Ionisation energy, band gap and electron affinity in films with (10-10) faces

The table below lists the ionisation energy, band gap and electron affinity of 7 films with (10-10) faces, all of which I calculated with WC in GPAW. The structures used here had been relaxed beforehand with r2SCAN, not with the method of the calculations themselves.

```
crystal             crystal structure              film  ionisation energy (eV)  band gap (eV)  electron affinity (eV)
ZnO(10-10)                   wurtzite            11.4 Å                   5.762            0.9                    4.90
CdSe(10-10)                  wurtzite             7.6 Å                   5.719            1.3                    4.42
Mg3Zn2CdTe6(10-10)               P31m            20.1 Å                   5.511            1.7                    3.86
MoBiF6(10-10)                     R-3             4.9 Å                   4.886            1.0                    3.84
GaSb(10-10)                  wurtzite             3.7 Å                   5.001            1.2                    3.79
MgS(10-10)                   wurtzite             7.0 Å                   6.541            3.2                    3.31
SiC(10-10)                   wurtzite  16.0 Å, H-capped                   4.883            2.4                    2.49
```

Of the crystals listed, MgS(10-10) has the largest band gap, 3.2 eV, and ZnO(10-10) the smallest, 0.9 eV. A larger band gap mostly goes with a smaller electron affinity in this table. CdSe(10-10) has a larger band gap than MoBiF6(10-10) (1.3 eV against 1.0 eV), yet its electron affinity is larger: 4.42 eV against 3.84 eV.